For 17 crystals that contain vanadium, the table shows the mean nearest-neighbour distance and density. These were obtained from PET-OMat-S calculations in UPET. The mean atomic mass depends only on the formula, not on the calculations.

```
crystal       structure  mean nearest-neighbour distance (Å)  mean atomic mass (u)  density (g/cm³)
KV2SbO8             R-3                               1.8698                 32.56             3.21
Ca3V2O8            C2/m                               1.8681                 26.93             3.26
TaVSe5             I4mm                               2.3793                 89.54             3.91
TiVB2              Amm2                               2.0448                 30.11             5.08
NbVO4             P-4m2                               2.0118                 34.64             5.50
V6PN2             P-31m                               2.0280                 40.52             5.59
HfTi2VO8           Cmm2                               1.9613                 37.76             5.64
La2V2O7           Fd-3m                               2.0699                 44.70             5.73
HfV3O8             P2/m                               1.9292                 38.28             5.82
Hf2TiVO8           Pmm2                               1.9812                 48.65             6.26
ZrHfV2Si4          Pmm2                               2.5535                 60.49             6.39
VNiSiGe          Pmn2_1                               2.4402                 52.59             6.71
V3Al3Bi2Sb           C2                               2.7700                 85.94             7.90
VMoGe4             Cmme                               2.6784                 72.90             7.99
NbVGa2Pb4O12     I4/mmm                               2.0974                 65.20             8.57
V2Cu3Ir3          P-4m2                               2.6191                108.65            13.65
VW3               Fm-3m                               2.7188                150.62            16.17
```

The mean nearest-neighbour distance ranges from 1.8681 Å for Ca3V2O8 to 2.7700 Å for V3Al3Bi2Sb. In most cases, a higher mean atomic mass goes with a larger mean nearest-neighbour distance. Compare HfV3O8 with TiVB2. The mean atomic mass is higher for HfV3O8 (38.28 u) than for TiVB2 (30.11 u). Still, the mean nearest-neighbour distance of HfV3O8 is smaller, at 1.9292 Å against 2.0448 Å. Some of these crystals exist only on paper. Calculations like these do not show whether they can be made.